**Calculated maximum shift of a host atom and defect formation energy of point defects in crystals that contain selenium**

The table that follows reports the maximum shift of a host atom and defect formation energy of 13 point defects in crystals that contain selenium, each calculated with PBEsol in VASP.

```
crystal      crystal structure                                                defect  max. shift of a host atom (Å)  defect formation energy (eV)
ZrTiSeC                    R3m                   Ti-on-Zr antisite, cell of 28 atoms                           0.08                           0.4
Hg2TeSe                   P3m1                   Hg-on-Te antisite, cell of 36 atoms                           0.34                           1.3
HgPb3Te3Se                Amm2  Te vacancy (next to 2 Hg and 4 Pb), cell of 31 atoms                           0.92                           1.4
Cr2CdSe4                spinel                     Se interstitial, cell of 29 atoms                           1.28                           1.7
Cd2SeS                    P3m1                     Cd interstitial, cell of 37 atoms                           0.16                           1.8
Pb3SeS2                  P-3m1                           S vacancy, cell of 23 atoms                           0.11                           2.0
Zn2Cd4Se3S3               P3m1           Se vacancy (next to 4 Cd), cell of 35 atoms                           0.56                           2.2
Sn2Pb3Se2S3                R3m     Sn-on-Se antisite (site 1 of 2), cell of 30 atoms                           0.10                           2.3
Ga4SeS3                     Pm            Ga vacancy (site 4 of 4), cell of 31 atoms                           0.85                           2.8
Zn3Te2Se                  P3m1            Te vacancy (site 3 of 4), cell of 35 atoms                           0.83                           3.0
MgSe3N                       –                   Mg vacancy, sheet, cell of 29 atoms                           0.22                           3.1
ZnCd2SeS2                 P3m1            Cd vacancy (site 1 of 4), cell of 35 atoms                           0.19                           3.7
LaTlSe2                   R-3m                          La vacancy, cell of 27 atoms                           0.28                           7.4
```

The values of the maximum shift of a host atom span from 0.08 Å, found for the Ti-on-Zr antisite in ZrTiSeC, to 1.28 Å, found for the Se interstitial in Cr2CdSe4. The defect formation energy does not follow the maximum shift of a host atom in any evident way across this set.

The defect energies are for neutral defects, where atoms are exchanged with the pure elements.